## Distance to the site's neighbours, substitution energy, change in volume per atom and density of states near the Fermi level for silicon-doped crystals

For 6 silicon-doped crystals I ran PBE calculations in the unnamed plane-wave code. The table shows the resulting distance to the site's neighbours, substitution energy, change in volume per atom and density of states near the Fermi level.

| crystal | crystal structure | defect | mean distance to neighbours (Å) | substitution energy (eV) | change in volume (%) | DOS within 0.4 eV of the Fermi level (states/eV per atom) |
|---|---|---|---|---|---|---|
| La4BiSb | I4mm | Si-doped, cell of 30 atoms | 3.277 | 1.31 | -0.887 | 1.2 |
| AlGaInBSb4 | Cm | Si-doped, cell of 32 atoms | 2.690 | 1.00 | -0.018 | 0.2 |
| AlIr | P3m1 | Si-doped, −3% biaxial strain in the (0001) plane, cell of 32 atoms | 2.644 | 0.57 | -0.202 | 0.5 |
| CrSb2 | Pnnm | Si-doped, cell of 24 atoms | 2.608 | 0.63 | -2.736 | 0.5 |
| PtSb2 | Pa-3 | Si-doped, cell of 48 atoms | 2.578 | 0.41 | -0.903 | 0.2 |
| CrNiAs | P-62m | Si-doped, cell of 27 atoms | 2.393 | -0.52 | -1.297 | 0.6 |

In general, the distance to the site's neighbours and the substitution energy go up together here. Where the distance to the site's neighbours is larger, the substitution energy tends to be higher too. It doesn't hold for every pair. For Si-doped AlIr I get a distance to the site's neighbours of 2.644 Å and a substitution energy of 0.57 eV, for Si-doped CrSb2 a distance to the site's neighbours of 2.608 Å and a substitution energy of 0.63 eV, so Si-doped AlIr has the larger distance to the site's neighbours but its substitution energy is lower. Si-doped La4BiSb has the highest substitution energy in the table at 1.31 eV, and Si-doped CrNiAs has the lowest substitution energy at -0.52 eV.